The following table contains the minimum direct gap and effective hole mass of 10 crystals of space group P-6m2. These values were obtained by calculation with GLLB-SC, run in GPAW 26.7.0. The crystal structures had been relaxed with rev-vdW-DF2 before these calculations were made.

| crystal | minimum direct gap (eV) | hole mass (mₑ) |
|---|---|---|
| B2PN | 0.71 | 0.114 |
| BAs | 1.16 | 0.322 |
| W3MoTe8 | 1.18 | 0.492 |
| ZnSnS2 | 1.43 | 0.507 |
| WMoS4 | 1.82 | 0.760 |
| WMoTe2Se2 | 1.04 | 0.841 |
| WMoSe4 | 1.65 | 0.985 |
| Cd3SnBr8 | 3.03 | 1.874 |
| Ga2PCl | 2.07 | 2.057 |
| SnPb3Br8 | 4.18 | 2.079 |

- The effective hole mass ranged from 0.114 mₑ for B2PN to 2.079 mₑ for SnPb3Br8.
- The table showed a tendency for the minimum direct gap to be larger in crystals where the effective hole mass was larger.
- Compared with W3MoTe8, WMoTe2Se2 had a larger effective hole mass, 0.841 mₑ against 0.492 mₑ, and yet a smaller minimum direct gap, 1.04 eV against 1.18 eV, contrary to the tendency.
- Splitting the table gave a mean effective hole mass of 1.487 mₑ for the 3 crystals that contain tin and of 0.796 mₑ for the others.
- For Ga2PCl and SnPb3Br8, the effective hole mass was close (2.057 mₑ and 2.079 mₑ), whereas the minimum direct gap was not: 2.07 eV for Ga2PCl and 4.18 eV for SnPb3Br8.